**Defect formation energy and maximum shift of a host atom for scandium interstitials**

Calculations with r2SCAN in the unnamed code supplied the defect formation energy and maximum shift of a host atom shown here for 10 scandium interstitials.

| crystal | crystal structure | defect | defect formation energy (eV) | max. shift of a host atom (Å) |
|---|---|---|---|---|
| BaSc2Se4O12 | P-1 | Sc interstitial, cell of 39 atoms | −2.85 | 1.075 |
| Sc2Se3 | R-3 | Sc interstitial, cell of 41 atoms | −1.70 | 0.216 |
| ScMnAsO | P4/nmm | Sc interstitial, cell of 33 atoms | 1.06 | 1.425 |
| Sc2GaInN4 | P3m1 | Sc interstitial, cell of 33 atoms | 2.73 | 1.795 |
| ScNiSb | half-Heusler | Sc interstitial, cell of 25 atoms | 2.81 | 0.184 |
| Sc4InN3 | P6_3/mmc | Sc interstitial, cell of 49 atoms | 2.90 | 0.918 |
| Sc8Se | P-62m | Sc interstitial, cell of 28 atoms | 3.24 | 0.792 |
| Sc2O3 | Ia-3 | Sc interstitial, cell of 41 atoms | 3.62 | 0.624 |
| Sc7P3 | P6_3mc | Sc interstitial, cell of 41 atoms | 3.63 | 0.688 |
| ScAl2N3 | P6_3mc | Sc interstitial, cell of 49 atoms | 6.09 | 1.060 |

Sorted by maximum shift of a host atom, the crystals fall in no recognizable order of defect formation energy. Crystals that contain selenium, 3 in all, reach a mean defect formation energy of −0.44 eV. The remaining ones come to 3.26 eV. Close in maximum shift of a host atom, at 1.075 Å and 1.060 Å, the crystals the Sc interstitial in BaSc2Se4O12 and the Sc interstitial in ScAl2N3 still differ markedly in defect formation energy, with −2.85 eV and 6.09 eV. At 6.09 eV, the defect formation energy of the Sc interstitial in ScAl2N3 is the highest listed. The Sc interstitial in BaSc2Se4O12 sits at the other end with −2.85 eV. All defects are neutral. Their energies refer to atoms exchanged with the pure elements.